# Maximum zone-centre phonon frequency without LO shift, mean nearest-neighbour distance and density of crystals of three elements

Take 14 crystals of three elements. Their maximum zone-centre phonon frequency without LO shift, mean nearest-neighbour distance and density were worked out with CHGNet 0.3.0 in the chgnet package, and that is what the table shows. The mean atomic mass column is different from the others, since it comes straight from the formula rather than from any calculation.

| crystal | structure | mean atomic mass (u) | max. phonon at Γ, no LO shift (cm⁻¹) | mean nearest-neighbour distance (Å) | density (g/cm³) |
|---|---|---|---|---|---|
| AlInP2 | R3m | 50.94 | 287.50 | 2.4265 | 3.7 |
| K3BrCl2 | P-3m1 | 44.68 | 108.28 | 3.3286 | 2.5 |
| YPtSb | half-Heusler | 135.25 | 112.95 | 2.8673 | 9.3 |
| WMoO6 | Amm2 | 46.97 | 868.97 | 1.8417 | 5.4 |
| MgTiO3 | Imma | 24.03 | 678.36 | 1.9796 | 3.8 |
| CoNiTe2 | P-3m1 | 93.21 | 238.75 | 2.6215 | 8.6 |
| ScAl3C3 | P6_3/mmc | 23.13 | 704.88 | 2.0734 | 3.3 |
| HfVO4 | R-3m | 48.90 | 602.67 | 2.0774 | 8.1 |
| InCu3O2 | R-3m | 56.24 | 490.08 | 1.9472 | 6.3 |
| ZrTiO4 | I-4m2 | 33.85 | 595.70 | 2.0006 | 4.2 |
| WSiO4 | P-42_1m | 45.99 | 869.35 | 1.8315 | 7.6 |
| SrHfO3 | cubic perovskite | 62.82 | 551.18 | 2.2438 | 7.3 |
| HfTiO2 | P321 | 64.59 | 426.62 | 2.1097 | 9.1 |
| TiWO5 | Amm2 | 44.53 | 777.75 | 1.9102 | 5.5 |

- On the whole, the higher the maximum zone-centre phonon frequency without LO shift, the smaller the mean nearest-neighbour distance, as a rule rather than without fail.
- Compare ScAl3C3 with InCu3O2. The maximum zone-centre phonon frequency without LO shift is higher for ScAl3C3 (704.88 cm⁻¹ against 490.08 cm⁻¹), but the mean nearest-neighbour distance of ScAl3C3 is larger (2.0734 Å against 1.9472 Å).
- If you split the table, the 3 crystals that contain tungsten come to a mean maximum zone-centre phonon frequency without LO shift of 838.69 cm⁻¹, and the rest to 436.09 cm⁻¹.